Calculated mean nearest-neighbour distance, density and formation energy of crystals of 5 elements

Calculations with PET-MAD-S 1.6+D3(BJ), run in UPET, supplied the mean nearest-neighbour distance, density and formation energy of the 13 crystals of 5 elements collected in the table below. The mean atomic mass shown alongside follows from the formula alone and is not a calculated result.

| crystal | mean nearest-neighbour distance (Å) | density (g/cm³) | formation energy (eV/atom) | mean atomic mass (u) |
|---|---|---|---|---|
| AlCdAgHgTe4 (I-4) | 2.6913 | 6.146 | -0.3860 | 119.78 |
| BiSbAs2Te5Se (Cm) | 2.8178 | 6.508 | -0.0887 | 119.76 |
| Bi2Sb2TeSe3S2 (Cm) | 2.7998 | 6.444 | -0.3182 | 109.01 |
| Mg2Ag4Ge2Te7S (P1) | 2.5722 | 5.377 | -0.3422 | 96.91 |
| Ga3In3Sb2As2P2 (Pmn2_1) | 2.4956 | 5.343 | -0.2999 | 84.08 |
| K2SnPbICl5 (Pmmm) | 2.9964 | 3.200 | -1.5324 | 70.83 |
| Mg2Cd2TeSeS2 (Pm) | 2.5272 | 4.225 | -1.0886 | 68.02 |
| Al2In4AsPN4 (Cm) | 2.0820 | 5.503 | -0.3769 | 56.26 |
| Zn4SiGeSn2N8 (P1) | 1.8879 | 6.178 | -0.4465 | 44.48 |
| HfSi3GeSnN8 (Pm) | 1.7910 | 5.422 | -0.8295 | 40.44 |
| Sc4AlGaIn2N8 (Cm) | 2.1691 | 5.915 | -1.3360 | 38.64 |
| Sc2GaInB2N6 (C2) | 1.7000 | 4.805 | -0.8594 | 31.68 |
| MgZnSiGeN4 (P1) | 1.8424 | 4.706 | -0.9348 | 30.80 |

As a rule, crystals with a larger mean nearest-neighbour distance here also have a higher mean atomic mass, though the pattern is not without exceptions. The comparison between K2SnPbICl5 and AlCdAgHgTe4 breaks the pattern. The mean nearest-neighbour distance is 2.9964 Å for K2SnPbICl5 and 2.6913 Å for AlCdAgHgTe4, but the mean atomic mass of K2SnPbICl5, 70.83 u, is lower than the 119.78 u found for AlCdAgHgTe4. At one end of the range stands K2SnPbICl5, whose mean nearest-neighbour distance of 2.9964 Å is the largest here. At the other end is Sc2GaInB2N6, with 1.7000 Å.